The table below lists the maximum zone-centre phonon frequency without LO shift, lattice parameter a and bulk modulus of 11 crystals of space group P312, all of which I calculated with PET-OMat-S in UPET.

| crystal | max. phonon at Γ, no LO shift (cm⁻¹) | a (Å) | bulk modulus (GPa) |
|---|---|---|---|
| TaCrAl10 | 381.6 | 4.916 | 99.2 |
| TiNbAl10 | 344.6 | 4.981 | 97.5 |
| CaSnPbCl6 | 225.5 | 7.203 | 28.2 |
| Al10NiW | 391.9 | 4.880 | 110.7 |
| TiMoN2 | 571.5 | 4.957 | 298.6 |
| NbAl10Mo | 372.8 | 4.934 | 110.5 |
| Ta4CN | 658.2 | 5.362 | 275.7 |
| VMoN2 | 611.5 | 4.857 | 333.1 |
| TaAl10Re | 381.7 | 4.912 | 119.5 |
| HfMoN2 | 572.5 | 5.134 | 286.5 |
| ZrMoN2 | 518.4 | 5.160 | 267.5 |

Of all the crystals in the table, VMoN2 has the highest bulk modulus (333.1 GPa) and CaSnPbCl6 the lowest (28.2 GPa). When I compared the bulk modulus with the maximum zone-centre phonon frequency without LO shift, a higher bulk modulus was most of the time linked to a higher maximum zone-centre phonon frequency without LO shift.

For TiMoN2 and Ta4CN, the relation is reversed. The bulk modulus of TiMoN2 is higher (298.6 GPa against 275.7 GPa), but its maximum zone-centre phonon frequency without LO shift is lower (571.5 cm⁻¹ against 658.2 cm⁻¹). If I only take the 5 crystals that contain nitrogen, the mean bulk modulus is 292.3 GPa. The other crystals give a mean of 94.3 GPa. The crystals TiMoN2 298.6 GPa, ZrMoN2 267.5 GPa, HfMoN2 286.5 GPa differ only in one element, which moves down a group. Along this series the bulk modulus does not change in one direction only.